**Computed density and volume per atom: crystals that contain scandium**

This page collects calculated density and volume per atom for 17 crystals that contain scandium. The calculations were carried out in CP2K at the LDA level. Unlike the other columns, the mean atomic mass follows directly from the formula.

```
crystal            density (g/cm³)  volume per atom (Å³)  mean atomic mass (u)
YScAl2O6 (P-3m1)              4.41                 10.68                    28
ScAl3Ga2N6 (Cm)               4.34                 11.13                    29
Sc3Ga2InN6 (P3m1)             4.98                 13.15                    39
YSc3InN5 (R3m)                5.76                 11.78                    41
CaLaScO4 (I4mm)               4.91                 13.92                    41
KScSn2O6 (Amm2)               5.44                 12.74                    42
ScCo2Si2 (I4/mmm)             5.65                 12.87                    44
ScNi6C2S2 (Pm)                6.02                 12.17                    44
LaScO3 (Pnma)                 6.02                 12.80                    46
ScInN2 (C2/m)                 6.70                 11.63                    47
ScCuAsCl (R3m)                4.29                 21.16                    55
ScZn (CsCl type)              5.29                 17.31                    55
ScSe (NiAs type)              5.32                 19.35                    62
ScSbSe3 (Pnma)                5.88                 22.81                    81
Sc2GeTe3Se (Imm2)             5.68                 26.09                    89
Sc2Sb2Te3Se3 (Pm)             6.30                 25.12                    95
ScGaGe2Te5 (P3m1)             6.24                 26.54                   100
```

For ScGaGe2Te5, a volume per atom of 26.54 Å³ is calculated, which is the largest in the table. The smallest volume per atom is that of YScAl2O6, 10.68 Å³. A tendency can be seen for the mean atomic mass to be higher in crystals whose volume per atom is larger. This does not hold for every pair. Sc3Ga2InN6 has a larger volume per atom than ScInN2 (13.15 Å³ against 11.63 Å³), but a lower mean atomic mass (39 u against 47 u). The tendency is also broken by CaLaScO4 and ScNi6C2S2. With 13.92 Å³, the volume per atom of CaLaScO4 is larger than the 12.17 Å³ of ScNi6C2S2, whereas its mean atomic mass of 41 u is lower than the 44 u of ScNi6C2S2. The 3 crystals that contain tellurium have a mean volume per atom of 25.92 Å³, the others one of 14.54 Å³.